Results: substitution energy and change in volume per atom of point defects in crystals that contain aluminium

Listed below are 11 point defects in crystals that contain aluminium and their substitution energy and change in volume per atom, each computed in MACE 0.3.16 with MACE-MPA-0.

```
crystal	crystal structure	defect	substitution energy (eV)	change in volume (%)
AlGa3P2N2	Cm	S-doped, cell of 32 atoms	-0.775	3.61
Al4Ag3	I4/mmm	Cu-doped, cell of 35 atoms	0.329	-0.97
Hf4Al3	P6/mmm	Cd-doped, cell of 28 atoms	0.989	1.04
AlGaCdS4	P2	Hg-doped, cell of 28 atoms	1.096	0.31
Al2InAsP2	P3m1	Si-doped, cell of 54 atoms	1.412	-0.02
Al2Rh	antifluorite	Ni-doped, cell of 24 atoms	1.461	-0.90
Al5AsP4	R3m	Ge-doped, cell of 30 atoms	1.869	1.35
Zn2AlCuSe4	I-42m	Pb-doped, cell of 32 atoms	2.122	3.80
Al2S3	P6_1	As-doped, cell of 30 atoms	2.266	1.28
AlGa5As6	R3	C-doped, cell of 24 atoms	2.495	-4.03
KAlSiO4	P31c	In-doped, cell of 42 atoms	6.741	4.47
```

The changes in volume per atom range from −4.03 % for C-doped AlGa5As6 to 4.47 % for In-doped KAlSiO4. No tendency linking the change in volume per atom to the substitution energy could be identified from these data. A mean change in volume per atom of −0.90 % is obtained for the 3 crystals that contain arsenic, compared with 1.58 % for the others. Neutral defects are considered, with energies referred to the pure elements as the source and sink of atoms.